This table contains 12 crystals of space group Amm2. Their Young's modulus and formation energy were computed with SevenNet-0 in SevenNet.

| crystal | Young's modulus (GPa) | formation energy (eV/atom) |
|---|---|---|
| Nb4Cr4CN3 | 179 | −0.6880 |
| Ge15C | 46 | 0.1454 |
| ZrNbSi4 | 142 | −0.5824 |
| TaVN2 | 306 | −0.9883 |
| Ga3InSb4 | 38 | −0.1270 |
| Nb3Mo2CN4 | 336 | −0.6147 |
| W2Si3Ge | 156 | −0.2988 |
| Na2TaNbO6 | 41 | −2.4304 |
| Na2CuAgO4 | 33 | −0.8406 |
| Ta2NbC3 | 287 | −0.2273 |
| In4As3P | 49 | −0.2234 |
| Sc3CdAg2Sn3 | 39 | −0.4633 |

Within this set, the Young's modulus gives no clear indication of the formation energy.